Here we look at 14 crystals that contain zinc. For each one the table gives transverse speed of sound, minimum optical phonon frequency and minimum direct gap, calculated with LDA using VASP.

| crystal | transverse speed of sound (km/s) | min. optical phonon at Γ (cm⁻¹) | minimum direct gap (eV) |
|---|---|---|---|
| Zn5TeSe4 (R3m) | 2.29 | 32.12 | 0.42 |
| Zn2HgSeS2 (Cm) | 2.11 | 40.70 | 0.70 |
| ZnCd3Te4 (P-43m) | 1.70 | 38.88 | 0.76 |
| ZnO (P4_2/mnm) | 2.47 | 47.88 | 0.77 |
| LiZnAs (half-Heusler) | 3.08 | 189.84 | 0.79 |
| ZnIn2Se2S2 (Cmm2) | 2.12 | 58.13 | 0.95 |
| ZnCdSb3I (Cc) | 1.69 | 31.63 | 0.97 |
| Zn3CdSe3S (R3m) | 2.22 | 56.60 | 1.10 |
| ZnGa2Se2S2 (Cmm2) | 2.60 | 81.76 | 1.34 |
| Sc2ZnSe2S2 (Cmm2) | 1.61 | 35.48 | 1.90 |
| ZnAl2Se2S2 (Cmm2) | 2.85 | 96.18 | 2.16 |
| Ca2ZnO3 (P-3m1) | 3.54 | 105.09 | 3.56 |
| MgHf2ZnO6 (R3) | 2.88 | 121.36 | 4.65 |
| MgZnSi2O6 (R3) | 4.88 | 165.92 | 5.00 |

Compare the columns for transverse speed of sound and minimum optical phonon frequency. Where the transverse speed of sound is higher, the minimum optical phonon frequency is mostly higher too. The tendency does not hold everywhere. Take Zn5TeSe4 and Zn2HgSeS2. The transverse speed of sound of Zn5TeSe4 is 2.29 km/s and that of Zn2HgSeS2 is 2.11 km/s, so Zn5TeSe4 has the higher transverse speed of sound. Even so, the minimum optical phonon frequency of Zn5TeSe4 is lower than that of Zn2HgSeS2, 32.12 cm⁻¹ compared with 40.70 cm⁻¹.